**Volume per atom and density of crystals of two elements**

Here we look at 8 crystals of two elements. Their volume per atom and density, given in the table, come from calculations with revPBE+D3(BJ) carried out in the unnamed plane-wave code. The mean atomic mass in the table is not a result of the calculations but follows directly from the formula.

| crystal | structure | volume per atom (Å³) | mean atomic mass (u) | density (g/cm³) |
|---|---|---|---|---|
| HfO2 | P4_2/nmc | 11.2 | 70 | 10.4 |
| In3As | Cu3Au type | 23.8 | 105 | 7.3 |
| CeO2 | fluorite | 13.4 | 57 | 7.1 |
| YSb | rock salt | 28.4 | 105 | 6.2 |
| ZrS | rock salt | 16.9 | 62 | 6.0 |
| CdTe | zinc blende | 34.1 | 120 | 5.8 |
| La2O3 | P-62m | 22.8 | 65 | 4.7 |
| Li2S | antifluorite | 13.9 | 15 | 1.8 |

Broadly speaking, the crystals with a larger volume per atom are also those with a higher mean atomic mass, though the link is a tendency rather than a rule. ZrS and HfO2 go against this tendency. ZrS has the larger volume per atom (16.9 Å³ against 11.2 Å³), yet its mean atomic mass is lower: 62 u against 70 u.